The following table holds results for 6 crystals that contain arsenic, namely their densities of states near the Fermi level. These were computed with PW91 in GPAW 26.7.0. The calculations start from structures that were relaxed earlier with LDA. The mean atomic mass follows from the formula of each crystal, so it is known before any calculation is run.

```
crystal            mean atomic mass (u)  DOS within 0.2 eV of the Fermi level (states/eV per atom)
GaInAsN (R3m)                     68.37                                                       0.10
Na2NiAs2 (Cmcm)                   50.90                                                       0.24
GaInAsN (P3m1)                    68.37                                                       0.35
AlIn2AsP2 (P-3m1)                 65.58                                                       0.42
GaIn2AsP2 (P-3m1)                 72.71                                                       0.45
Fe4As (Pm-3m)                     59.66                                                       1.10
```

In this table, the density of states near the Fermi level and the mean atomic mass show no clear relation to each other.